Below are the density of states near the Fermi level, volume per atom, band gap and maximum zone-centre phonon frequency without LO shift for 9 crystals that contain sodium. All values are my own calculations, done with PBEsol in VASP 6.6.1.

```
crystal,DOS within 0.2 eV of the Fermi level (states/eV per atom),volume per atom (Å³),band gap (eV),"max. phonon at Γ, no LO shift (cm⁻¹)"
NaBi3 (Cu3Au type),0.568,29.15,0.0,138.6
NaHg2 (cubic Laves),0.360,25.15,0.0,140.5
NaPb3 (Cu3Au type),0.505,28.50,0.0,144.8
Na3In (Fm-3m),0.570,28.65,0.0,149.2
NaHgAs (P4/nmm),0.167,23.59,0.0,175.8
Na2AlIn (F-43m),0.200,22.38,0.0,203.2
NaTi2SbC (P4/mmm),0.818,16.07,0.0,555.9
BaNaTi2O6 (P4/mmm),0.504,12.05,0.0,713.7
NaLaTa2O6 (Fm-3m),0.284,12.72,0.0,845.4
```

NaLaTa2O6 has the highest maximum zone-centre phonon frequency without LO shift in the table, 845.4 cm⁻¹, and NaBi3 has the lowest maximum zone-centre phonon frequency without LO shift, 138.6 cm⁻¹. On the whole, the volume per atom is smaller where the maximum zone-centre phonon frequency without LO shift is higher. Na3In and NaHg2 go against this. Na3In has the higher maximum zone-centre phonon frequency without LO shift of the two, 149.2 cm⁻¹ compared with 140.5 cm⁻¹, but its volume per atom, 28.65 Å³, is larger than the 25.15 Å³ of NaHg2. These calculations do not tell me whether all of these crystals can be made. Some of them exist only on paper.